For 12 germanium-doped crystals, we calculated the distance to the site's neighbours, change in volume per atom and maximum gap near the Fermi level with rev-vdW-DF2, using VASP. The results are collected in the table below.

| crystal | crystal structure | defect | mean distance to neighbours (Å) | change in volume (%) | max. gap near the Fermi level (eV) |
|---|---|---|---|---|---|
| Bi2SeO5 | Aem2 | Ge-doped, cell of 32 atoms | 1.8379 | -0.938 | 1.37 |
| PbO | P4/nmm | Ge-doped, cell of 32 atoms | 2.0740 | -2.001 | 1.13 |
| AgBiSCl2 | Cmcm | Ge-doped, cell of 30 atoms | 2.9727 | -1.955 | 1.09 |
| AlB3N4 | Pm | Ge-doped, cell of 32 atoms | 2.0111 | 2.996 | 1.01 |
| TlSbO2 | P4mm | Ge-doped, −2.25% biaxial strain in the (001) plane, cell of 32 atoms | 1.9870 | -2.197 | 0.95 |
| BiIO | P4/nmm | Ge-doped, cell of 24 atoms | 2.0122 | -1.660 | 0.86 |
| MnPS3 | C2/m | Ge-doped, cell of 30 atoms | 2.7083 | 2.031 | 0.83 |
| Sb2S3 | C2/m | Ge-doped, cell of 30 atoms | 2.4176 | -2.135 | 0.53 |
| BiSbTe2Se | Cm | Ge-doped, cell of 30 atoms | 2.9790 | -1.986 | 0.36 |
| CrSiTe3 | R-3 | Ge-doped, cell of 30 atoms | 2.5537 | 0.199 | 0.30 |
| Sb2TeSe2 | R-3m | Ge-doped, cell of 35 atoms | 2.9322 | -1.880 | 0.24 |
| SnBiSbTe4 | R3m | Ge-doped, cell of 28 atoms | 3.0668 | -2.198 | 0.21 |

A larger distance to the site's neighbours is mostly accompanied by a smaller maximum gap near the Fermi level in this set, though not in every case. An example that departs from the trend is Ge-doped AgBiSCl2. Its distance to the site's neighbours of 2.9727 Å lies above the 2.4176 Å of Ge-doped Sb2S3, yet its maximum gap near the Fermi level is larger: 1.09 eV against 0.53 eV. One more departure from the trend concerns Ge-doped PbO and Ge-doped TlSbO2, where the crystal with the larger distance to the site's neighbours, Ge-doped PbO at 2.0740 Å against 1.9870 Å, does not have the expected maximum gap near the Fermi level: its value of 1.13 eV is larger than the 0.95 eV found for Ge-doped TlSbO2. Taking only the 4 crystals that contain tellurium, the mean maximum gap near the Fermi level comes to 0.28 eV. Over all other entries it is 0.97 eV.